VASP was used with rSCAN to calculate band gap, density and mean nearest-neighbour distance. The calculations cover 11 crystals that contain indium. The table below gives the results. The mean atomic mass is not a calculated result. It follows directly from the chemical formula.

```
crystal,structure,band gap (eV),density (g/cm³),mean atomic mass (u),mean nearest-neighbour distance (Å)
InAuPd,half-Heusler,0.00,11.106,139,2.7282
In2Au,CdI2 type,0.00,10.042,142,2.8333
InBi,zinc blende,0.00,6.937,162,2.9307
InSi,I-4m2,0.00,5.608,71,2.7700
GaIn2Sb2P,P3m1,0.00,5.318,96,2.6212
GaIn3N4,P-43m,0.30,6.751,59,2.0457
Ga3InAs4,Cm,0.39,5.350,78,2.4775
AlGaIn3As3P2,Cm,0.84,4.849,73,2.4740
InO,I4/mmm,1.06,5.954,65,2.1954
YIn2N3,P-3m1,1.37,7.530,60,2.3631
ScAlGaInO6,R3,3.86,5.627,35,1.9461
```

The data show an inverse tendency. A larger mean nearest-neighbour distance generally comes with a smaller band gap. AlGaIn3As3P2 and GaIn3N4 are an example of an exception. Although the mean nearest-neighbour distance of AlGaIn3As3P2 is larger, at 2.4740 Å against 2.0457 Å, its band gap is larger, at 0.84 eV against 0.30 eV.